This brief covers 11 crystals that contain oxygen. Their band gaps, as listed in the table, were calculated with LDA in GPAW 26.7.0. The structures used here are those obtained from an earlier relaxation with r2SCAN. The mean atomic mass requires no calculation beyond the formula and is given for reference.

| crystal | structure | mean atomic mass (u) | band gap (eV) |
|---|---|---|---|
| Y2SiGeO7 | Cm | 35.50 | 4.37 |
| TiSi3O8 | P3m1 | 21.68 | 4.21 |
| NbInO4 | P2/c | 45.29 | 3.15 |
| CdAl2O4 | spinel | 32.91 | 2.71 |
| PbZrO3 | Pbam | 69.28 | 2.68 |
| Y2O3 | Pnma | 45.16 | 2.62 |
| NaSrHfNbO6 | F-43m | 47.80 | 2.44 |
| HfTi3O8 | C2/m | 37.51 | 1.89 |
| Mg2Sb3AsO12 | Cmm2 | 37.82 | 1.11 |
| CsLaPb2O6 | P4/mmm | 78.22 | 0.00 |
| WO2 | rutile | 71.95 | 0.00 |

Mean atomic mass and band gap broadly run against each other in this set, with a higher mean atomic mass usually matched by a smaller band gap. The tendency does not hold for PbZrO3 and Mg2Sb3AsO12. Although PbZrO3 has a higher mean atomic mass (69.28 u, against 37.82 u for Mg2Sb3AsO12), its band gap of 2.68 eV is larger than the 1.11 eV of Mg2Sb3AsO12.